Crystals of two elements compared by density and mean nearest-neighbour distance

Calculated values only: density and mean nearest-neighbour distance of 8 crystals of two elements, obtained with UPET 0.3.1 at the PET-MAD-S 1.6+D3(BJ) level.

```
crystal,density (g/cm³),mean nearest-neighbour distance (Å)
BeS (zinc blende),2.40,2.10
Mg2Ge (antifluorite),3.18,2.74
SrSi2 (P4_332),3.49,2.66
Li3Sb (Fm-3m),3.54,2.79
GeF4 (C2/c),3.59,1.69
CuBr (zinc blende),5.39,2.43
AgI (P4/nmm),6.20,2.89
Bi2O3 (Fdd2),9.34,2.18
```

Between GeF4 (1.69 Å) and AgI (2.89 Å) lies the whole spread of mean nearest-neighbour distance in this table. No clear relation between density and mean nearest-neighbour distance shows up in this table. Similar density, different mean nearest-neighbour distance: Li3Sb has 3.54 g/cm³ and 2.79 Å, GeF4 has 3.59 g/cm³ and 1.69 Å.